This table holds the defect formation energy and gap between filled and empty levels that I calculated for 15 point defects in crystals that contain oxygen. The calculations were done with PBE in Quantum ESPRESSO.

```
crystal        crystal structure                                      defect  defect formation energy (eV)  gap between filled and empty levels (eV)
GaInCu2O4                  P-3m1           Li interstitial, cell of 33 atoms                          -0.1                                      0.00
Al3GaO6                       R3  Al vacancy (site 3 of 3), cell of 39 atoms                          11.6                                      0.00
SrCaC2O6                  Pmc2_1                Ca vacancy, cell of 39 atoms                           8.8                                      0.00
NaLiNb2O6                     R3                Li vacancy, cell of 39 atoms                           4.8                                      0.00
Hf4Si2GeSnO16              P-4m2  Hf vacancy (site 1 of 3), cell of 23 atoms                          16.0                                      0.00
CdO                  zinc blende           Cd interstitial, cell of 33 atoms                           3.5                                      0.00
ScInSi2O7                     C2           Li interstitial, cell of 34 atoms                           0.0                                      0.00
YTaO4                       P2/c                Ta vacancy, cell of 23 atoms                          17.0                                      0.04
Zr3HfO8                       P1  Zr vacancy (site 3 of 3), cell of 35 atoms                          16.1                                      0.05
CaV2O6                      C2/m   O vacancy (site 1 of 3), cell of 26 atoms                           4.2                                      0.08
ZnCu2O4                 I4_1/amd            F interstitial, cell of 29 atoms                           0.5                                      0.16
Mg4MnO5                     R-3m   O vacancy (site 3 of 3), cell of 39 atoms                           6.6                                      0.27
Zn2SiO4                    I-42d           Zn interstitial, cell of 29 atoms                           4.1                                      1.07
La2CrAlO6                    R-3         La-on-Al antisite, cell of 40 atoms                           4.1                                      1.43
ZnCdC2O6                     R-3         Zn-on-Cd antisite, cell of 40 atoms                           0.0                                      3.04
```

I see no clear relation between the defect formation energy and the gap between filled and empty levels in this table. The largest value of defect formation energy in this set, 17.0 eV, is that of the Ta vacancy in YTaO4. The smallest, -0.1 eV, is that of the Li interstitial in GaInCu2O4. The 3 crystals that contain zinc have a mean defect formation energy of 1.5 eV. The others have a mean of 7.7 eV. Here every defect is neutral, and the energies count atoms as exchanged with the pure elements.